A table of films with (11-20) faces with their density of states near the Fermi level and work function

For 11 films with (11-20) faces, the density of states near the Fermi level and work function given below were calculated with LDA using GPAW. The structures used here had first been relaxed with PBE.

| crystal | crystal structure | film | DOS within 0.2 eV of the Fermi level (states/eV per atom) | work function (eV) |
|---|---|---|---|---|
| FeCo(11-20) | R-3m | 6.3 Å | 1.3 | 3.87 |
| MoC(11-20) | WC type | 4.4 Å | 0.7 | 4.54 |
| Sb(11-20) | R-3m | 4.4 Å | 0.3 | 4.38 |
| TiNiSi4(11-20) | R-3m | 7.3 Å | 0.5 | 4.76 |
| Mo5Si2C3(11-20) | – | 7 Å, Si at the surface | 0.6 | 4.99 |
| Ni4As2IBr(11-20) | – | 8 Å, Br at the surface | 0.8 | 5.45 |
| CoPdO2(11-20) | R-3m | 5.7 Å | 0.8 | 5.15 |
| Si3GeSn2C4(11-20) | P3m1 | 5.2 Å | 0.3 | 4.83 |
| CuPt(11-20) | R-3m | 6.8 Å | 0.7 | 5.03 |
| CaLiMg2(11-20) | – | 7 Å, Li at the surface | 0.9 | 3.35 |
| Mo5Ge2C3(11-20) | – | 7 Å, Ge at the surface | 0.6 | 4.94 |

Among these crystals, CaLiMg2(11-20) has the smallest work function, 3.35 eV, while that of Ni4As2IBr(11-20) is largest, 5.45 eV. No clear link between work function and density of states near the Fermi level can be seen in these values.